## Elastic constant C11 and elastic constant C13 across crystals that contain lithium

Below are 13 crystals that contain lithium. The elastic constant C11 and elastic constant C13 shown for them are SevenNet-0 results from SevenNet.

| crystal | structure | C11 (GPa) | C13 (GPa) |
|---|---|---|---|
| LiTi2InO6 | R3 | 228.92 | 67 |
| Li2IrReO6 | R3 | 207.80 | 104 |
| Li2HfWO6 | R3 | 207.09 | 86 |
| LiTaNbAgO6 | R3 | 162.92 | 67 |
| Li2MgPbP2O8 | P-3 | 146.81 | 53 |
| Li16Sb2N8O | R-3 | 146.11 | 47 |
| LiMgAlF6 | P-31c | 139.98 | 52 |
| Li2NbPO6 | R3 | 127.07 | 9 |
| LiPbBO4 | I-4 | 98.54 | 44 |
| Li2Zn2PN | R3m | 83.05 | 51 |
| LiHg5O3F5 | R3m | 64.82 | 38 |
| Na2Li2TeSe | R3m | 32.08 | 18 |
| NaLiI6O16 | P-4 | 25.51 | 13 |

In the table, Li2IrReO6 has the highest elastic constant C13. That value is 104 GPa. At the other end sits Li2NbPO6, with 9 GPa. Now compare the elastic constant C13 with the elastic constant C11. Crystals whose elastic constant C13 is higher mostly have a higher elastic constant C11 too. This is a tendency, not a strict rule. Compare LiHg5O3F5 with Li2NbPO6. The elastic constant C13 is 38 GPa for LiHg5O3F5 and 9 GPa for Li2NbPO6. The elastic constant C11 is 64.82 GPa for LiHg5O3F5 and 127.07 GPa for Li2NbPO6. So here the trend breaks, since the elastic constant C11 of LiHg5O3F5 is lower.